Crystals that contain nitrogen, calculated volume per atom and density

Set: 9 crystals that contain nitrogen. Quantities: volume per atom and density. Source: SCAN calculations in VASP.

| crystal | volume per atom (Å³) | density (g/cm³) |
|---|---|---|
| B2AsN (P-4m2) | 9.521 | 4.8 |
| Ti4MoCN4 (R3m) | 9.705 | 6.1 |
| ScAl2InN4 (P2/m) | 10.085 | 5.6 |
| ZrVN2 (P4/mmm) | 10.957 | 6.4 |
| Ta5VN6 (P-6) | 10.959 | 13.1 |
| Zr3Hf2VN6 (P3m1) | 11.241 | 9.4 |
| Al3Ga2InN6 (Cm) | 11.490 | 5.0 |
| TmN (rock salt) | 13.778 | 11.0 |
| In6As3P2N (P3m1) | 25.066 | 5.5 |

Of all entries, In6As3P2N shows the largest volume per atom, 25.066 Å³. At the other end is B2AsN, with 9.521 Å³. Sorting by density does not sort the volume per atom in any clear way. Density follows from two numbers: mean atomic mass and volume per atom. Divide the mass in u by the volume in Å³. Multiply by 1.6605 to get g/cm³.